**Crystals of three elements: calculated maximum atomic spin moments**

The maximum atomic spin moments of 14 crystals of three elements are listed below. They were computed with FLEUR MaX-R8.1, using PBE+U. The crystal structures had been relaxed with PBE before these calculations. The mean atomic mass is not a result of the calculations. It follows from the formula.

| crystal | mean atomic mass (u) | max. spin moment of an atom (μB) |
|---|---|---|
| MnAs2O6 (P-31m) | 33.4 | 4.63 |
| K2CoF4 (I4/mmm) | 30.4 | 2.72 |
| MgCr2O4 (spinel) | 27.5 | 2.77 |
| LuCrO3 (R-3c) | 55.0 | 2.58 |
| Cr2CdS4 (spinel) | 49.2 | 3.00 |
| MnSnO4 (Cmmm) | 39.6 | 2.97 |
| Mg4MnO5 (R-3m) | 23.2 | 4.53 |
| K2NiF4 (I4/mmm) | 30.4 | 1.81 |
| KMnF3 (cubic perovskite) | 30.2 | 4.50 |
| Mn2NiO3 (P-3m1) | 36.1 | 4.49 |
| Zn2NiO3 (P-3m1) | 39.6 | 1.77 |
| LaCrO3 (R-3c) | 47.8 | 2.58 |
| MnCdO2 (C2/m) | 49.8 | 4.52 |
| MnPbO4 (Cmmm) | 54.4 | 3.03 |

- Of all crystals in the table, MnAs2O6 has the largest maximum atomic spin moment, at 4.63 μB. The smallest maximum atomic spin moment belongs to Zn2NiO3, at 1.77 μB.
- Knowing the mean atomic mass of a crystal here says little about its maximum atomic spin moment.
- For K2NiF4 and KMnF3, the mean atomic mass is nearly the same, 30.4 u against 30.2 u. The maximum atomic spin moment differs clearly, 1.81 μB against 4.50 μB.
- If only the 7 crystals that contain manganese are counted, the mean maximum atomic spin moment is 4.10 μB. The other crystals give a mean of 2.46 μB.